Notes on crystals of space group P3m1: transverse speed of sound and elastic constant C44

Below you find the transverse speed of sound and elastic constant C44 for 10 crystals of space group P3m1. The numbers are calculated values. We used MACE-MPA-0 in MACE.

```
crystal     transverse speed of sound (km/s)  C44 (GPa)
WMo7N8                                   4.4      198.9
ZrHf2TaN4                                3.5      133.3
Zr3Al2MoN2                               3.4       81.5
AlGa3In4N8                               3.2       52.2
MgCuO2                                   2.6       24.9
Zn2CdCuO4                                2.0       17.2
Co3Ni4Sn4                                2.0       28.6
ZnInNiBi                                 1.7       27.5
ZnHgSe2                                  1.6       14.2
CdCu7O8                                  1.6       12.9
```

Among the crystals that contain nitrogen, 4 in all, the mean transverse speed of sound is 3.6 km/s. Among the others it is 1.9 km/s. Compare the elastic constant C44 with the transverse speed of sound. On the whole, a higher elastic constant C44 comes with a higher transverse speed of sound. Co3Ni4Sn4 and MgCuO2 break the pattern. Co3Ni4Sn4 has the higher elastic constant C44, at 28.6 GPa against 24.9 GPa. Its transverse speed of sound, 2.0 km/s, is lower than the 2.6 km/s of MgCuO2.